The values below are calculated with PBE in VASP and cover the density of states near the Fermi level and defect formation energy of 9 nitrogen vacancies.

```
crystal   crystal structure                                                                                            defect  DOS within 0.4 eV of the Fermi level (states/eV per atom)  defect formation energy (eV)
Ta3CN2                P-6m2                                                                       N vacancy, cell of 23 atoms                                                        0.4                           3.8
Zr2CN                P4/mmm                                                         N vacancy (site 2 of 2), cell of 47 atoms                                                        0.3                           3.1
Ti5CN4                 R-3m                                                         N vacancy (site 1 of 2), cell of 39 atoms                                                        0.4                           2.5
TiCrN2               P4/mmm                                               N vacancy (next to 2 Cr and 4 Ti), cell of 31 atoms                                                        0.4                           2.0
ZrTiNbN3               I4mm  N vacancy (next to 4 Nb, 1 Ti and 1 Zr), −1% biaxial strain in the (001) plane, cell of 29 atoms                                                        0.4                           1.8
Ti3NbN4              P4/mmm                                               N vacancy (next to 4 Nb and 2 Ti), cell of 31 atoms                                                        0.4                           1.4
WMoN2                  P3m1                                                         N vacancy (site 1 of 4), cell of 31 atoms                                                        0.4                           1.2
MgRuN2                  R3m                                               N vacancy (next to 1 Mg and 3 Ru), cell of 27 atoms                                                        0.5                           0.3
TiN                  I4/mmm                              N vacancy, +3.6% biaxial strain in the (001) plane, cell of 31 atoms                                                        0.5                          −1.0
```

Of all crystals listed, the N vacancy in Ta3CN2 shows the highest defect formation energy, at 3.8 eV, while the N vacancy in TiN shows the lowest, at −1.0 eV. Crystals with a higher defect formation energy tend to have a lower density of states near the Fermi level, although the trend is not strict. The tendency does not hold for the N vacancy in Ta3CN2 and the N vacancy in Zr2CN. With a defect formation energy of 3.8 eV, the N vacancy in Ta3CN2 exceeds the N vacancy in Zr2CN (3.1 eV) in this respect, but its density of states near the Fermi level of 0.4 states/eV per atom is higher than that of the N vacancy in Zr2CN, which is 0.3 states/eV per atom. The 3 crystals that contain carbon have a mean defect formation energy of 3.1 eV, and the others one of 0.9 eV. We consider neutral defects only, and the energies assume atoms exchanged with the pure elements.